Table of mean nearest-neighbour distance and surface energy for films that contain zinc

Calculated mean nearest-neighbour distance and surface energy (method Stillinger-Weber, code LAMMPS 22 Jul 2025) are tabulated for 11 films that contain zinc.

| crystal | crystal structure | film | mean nearest-neighbour distance (Å) | surface energy (J/m²) |
|---|---|---|---|---|
| ZnCdHg4Se6(010) | Cm | 6.4 Å | 2.558 | 0.54 |
| ZnHgTeSe(11-20) | P3m1 | 6.5 Å | 2.551 | 0.63 |
| ZnCdHgSe3(11-20) | P3m1 | 10.5 Å | 2.536 | 0.71 |
| ZnHgSeS(11-20) | P3m1 | 8.1 Å | 2.429 | 0.79 |
| ZnHgS2(11-20) | R3m | 8.1 Å | 2.391 | 0.87 |
| ZnCdHgS3(11-20) | P3m1 | 8.0 Å | 2.433 | 0.88 |
| Zn3CdSe2S2(11-20) | P3m1 | 10.0 Å | 2.409 | 0.93 |
| Zn5TeSe2S2(100) | I-4m2 | 8.1 Å | 2.424 | 0.94 |
| Zn3CdHgS5(11-20) | R3m | 7.8 Å | 2.390 | 0.97 |
| Zn3SeS2(11-20) | P3m1 | 7.7 Å | 2.363 | 1.09 |
| ZnS(11-20) | wurtzite | 5.7 Å | 2.339 | 1.19 |

Crystals with a larger mean nearest-neighbour distance tend to have a lower surface energy. The trend does not hold for Zn5TeSe2S2(100) compared with ZnHgS2(11-20). With a mean nearest-neighbour distance of 2.424 Å against 2.391 Å, Zn5TeSe2S2(100) still has the higher surface energy, 0.94 J/m² against 0.87 J/m². Splitting the table into the 8 crystals that contain sulfur and the rest gives mean surface energies of 0.96 J/m² and 0.63 J/m².